A table of lattice parameter a and elastic constant C12 for crystals with the Heusler structure

The lattice parameter a and elastic constant C12 shown below were not measured but calculated, with PET-OMat-S in UPET, for 11 crystals with the Heusler structure.

| crystal | a (Å) | C12 (GPa) |
|---|---|---|
| Sr2NdIn | 8.45 | 25.3 |
| Ta2VOs | 6.34 | 166.6 |
| Li2BSb | 6.22 | 45.0 |
| LiMgPd2 | 6.19 | 69.4 |
| MgZn2Cu | 6.19 | 76.7 |
| MnTlNi2 | 6.12 | 122.9 |
| TiAl2Ni | 6.09 | 102.8 |
| VNi2Sn | 6.04 | 151.9 |
| MgGaNi2 | 5.91 | 117.3 |
| AlCo2Ru | 5.84 | 177.2 |
| CrCo2Si | 5.64 | 193.6 |

There is a clear inverse trend between the elastic constant C12 and the lattice parameter a. On the whole, the crystals with a higher elastic constant C12 show a smaller lattice parameter a. The comparison of Ta2VOs with TiAl2Ni goes against the trend. Although Ta2VOs has the higher elastic constant C12 of the two, 166.6 GPa rather than 102.8 GPa, its lattice parameter a is larger: 6.34 Å against 6.09 Å. Of all the crystals listed, CrCo2Si has the highest elastic constant C12 (193.6 GPa) and Sr2NdIn the lowest (25.3 GPa).